VASP 6.6.1 was used to compute the density and volume per atom of 16 crystals that contain oxygen with PBE. The table collects the results.

```json
[
  {"crystal": "SrAlO", "structure": "P4/nmm", "density (g/cm³)": 3.4, "volume per atom (Å³)": 21.0},
  {"crystal": "TaPbO4", "structure": "P1", "density (g/cm³)": 8.9, "volume per atom (Å³)": 14.1},
  {"crystal": "Ba2O", "structure": "Pn-3m", "density (g/cm³)": 4.1, "volume per atom (Å³)": 39.0},
  {"crystal": "LiTaO3", "structure": "R3c", "density (g/cm³)": 7.2, "volume per atom (Å³)": 10.8},
  {"crystal": "AlO4", "structure": "F-43m", "density (g/cm³)": 3.2, "volume per atom (Å³)": 9.3},
  {"crystal": "AgO3", "structure": "Cu3Au type", "density (g/cm³)": 6.4, "volume per atom (Å³)": 10.2},
  {"crystal": "MgNb2O4", "structure": "spinel", "density (g/cm³)": 5.5, "volume per atom (Å³)": 11.8},
  {"crystal": "HfSiO4", "structure": "I-42m", "density (g/cm³)": 7.0, "volume per atom (Å³)": 10.7},
  {"crystal": "Os2O", "structure": "P6_3/mmc", "density (g/cm³)": 18.1, "volume per atom (Å³)": 12.1},
  {"crystal": "InO2", "structure": "P4/mmm", "density (g/cm³)": 3.4, "volume per atom (Å³)": 23.6},
  {"crystal": "Zn4O", "structure": "P-3m1", "density (g/cm³)": 6.7, "volume per atom (Å³)": 13.7},
  {"crystal": "SrO", "structure": "zinc blende", "density (g/cm³)": 3.9, "volume per atom (Å³)": 22.2},
  {"crystal": "Cd2O3", "structure": "R-3c", "density (g/cm³)": 7.5, "volume per atom (Å³)": 12.1},
  {"crystal": "MgTi3O4", "structure": "Pm-3m", "density (g/cm³)": 4.8, "volume per atom (Å³)": 9.9},
  {"crystal": "SnBi2O5", "structure": "I4mm", "density (g/cm³)": 6.6, "volume per atom (Å³)": 19.4},
  {"crystal": "InSbO2", "structure": "Pma2", "density (g/cm³)": 5.2, "volume per atom (Å³)": 21.4}
]
```

The volume per atom ranges from 9.3 Å³ for AlO4 up to 39.0 Å³ for Ba2O. There is no obvious pattern between the density and the volume per atom in these data. Here is how density works. Mean atomic mass goes on top, volume per atom on the bottom. With u and Å³ as units, the ratio times 1.6605 is the density in g/cm³.